Band gap, formation energy and density across crystals of four elements

This page collects the calculated band gap, formation energy and density of 8 crystals of four elements, obtained with HSE06 in the unnamed code. Mean atomic mass is fixed by the formula and is not a result of the calculations.

```
crystal      structure  band gap (eV)  formation energy (eV/atom)  mean atomic mass (u)  density (g/cm³)
La3LuAl4O12      Im-3m            4.8                     −3.3825                  44.6             7.04
MgCu2SiS4       Pmn2_1            3.1                     −0.8628                  38.5             3.37
AlInAu2O4         R-3m            1.1                     −1.3665                  75.0             9.68
TiWSiC3           P3m1            0.0                      0.1185                  49.3             6.84
HfTaNbC3          Imm2            0.0                     −0.8526                  81.4            11.81
TiNbAlC          P-3m1            0.0                     −0.7732                  44.9             5.32
Al3NiCuIr         P4mm            0.0                     −0.7138                  65.9             8.59
AlGa3P2N2       I4/mmm            0.0                      0.2704                  40.8             5.20
```

AlGa3P2N2 tops the table in formation energy with 0.2704 eV/atom, while La3LuAl4O12 is at the bottom with −3.3825 eV/atom. On the whole, the band gap is smaller where the formation energy is higher. Not all crystals follow this. MgCu2SiS4 has a higher formation energy than AlInAu2O4 (−0.8628 eV/atom against −1.3665 eV/atom) but a larger band gap (3.1 eV against 1.1 eV). MgCu2SiS4 and HfTaNbC3 have nearly the same formation energy (−0.8628 eV/atom and −0.8526 eV/atom) but clearly different band gap: 3.1 eV against 0.0 eV.